Band gaps: calculated values for crystals of space group I-4

For 10 crystals of space group I-4, the band gaps were calculated with HSE06 in the unnamed code. The results are listed in the table below. Structural relaxation preceded the calculations and was done with r2SCAN. The mean atomic mass follows from the formula of each crystal and therefore does not depend on the calculations. Whether every crystal listed here can actually be made is not settled by such calculations, and some are known only on paper.

```
crystal,mean atomic mass (u),band gap (eV)
MgCdPb2P4,84.38,0.623
MgCdGe2P4,50.73,2.152
MgCdSi2P4,39.60,2.110
GaCuHg2Se4,106.29,0.442
Ga2CuAuS4,66.03,1.628
NaGaSnS4,48.52,3.480
MgCdSn2P4,62.25,1.672
AlGaSe5,70.22,2.393
ZnBeGe2N4,34.46,3.825
Mg2SiGeN4,25.67,4.781
```

No crystal in the table exceeds the band gap of Mg2SiGeN4, which is 4.781 eV, and none falls below that of GaCuHg2Se4, which is 0.442 eV. There is a general tendency for the mean atomic mass to be lower where the band gap is larger. The tendency does not hold for AlGaSe5 and MgCdSi2P4. The band gap of AlGaSe5, 2.393 eV, is larger than that of MgCdSi2P4, 2.110 eV, but its mean atomic mass, 70.22 u, is higher than the 39.60 u of MgCdSi2P4. The members of the series MgCdSi2P4 2.110 eV, MgCdGe2P4 2.152 eV, MgCdSn2P4 1.672 eV, MgCdPb2P4 0.623 eV differ in a single element, taken from successive periods of one group. Their band gaps go up at some steps and down at others.